Computed band gaps for crystals of two elements

The table lists the band gaps of 14 crystals of two elements, calculated with r2SCAN+rVV10 in the unnamed code. Mean atomic masses are obtained from the chemical formula, not from the calculations.

| crystal | mean atomic mass (u) | band gap (eV) |
|---|---|---|
| PbTe (zinc blende) | 167.4 | 0.71 |
| PbS (Pnma) | 119.6 | 1.47 |
| LaBr2 (P6_3/mmc) | 99.6 | 0.80 |
| EuO (rock salt) | 84.0 | 0.00 |
| TiBr3 (P-1) | 71.9 | 0.46 |
| FeGe2 (I4/mcm) | 67.0 | 0.00 |
| Rh2O3 (tetradymite) | 50.8 | 0.26 |
| MnS (F-43m) | 43.5 | 0.63 |
| K2O (antifluorite) | 31.4 | 2.22 |
| CaO (zinc blende) | 28.0 | 3.70 |
| NaF (P6_3/mmc) | 21.0 | 6.26 |
| Na2O (antifluorite) | 20.7 | 2.61 |
| SiO2 (Ima2) | 20.0 | 6.34 |
| LiH (zinc blende) | 4.0 | 4.68 |

As a tendency, the band gap is smaller for the crystals with a higher mean atomic mass. PbS and Rh2O3 run against this tendency. The mean atomic mass is 119.6 u for PbS and 50.8 u for Rh2O3, but the band gap of PbS, 1.47 eV, is larger than that of Rh2O3, 0.26 eV. Another case is PbTe, whose mean atomic mass (167.4 u) is higher than that of FeGe2 (67.0 u), while its band gap (0.71 eV) is larger than that of FeGe2 (0.00 eV).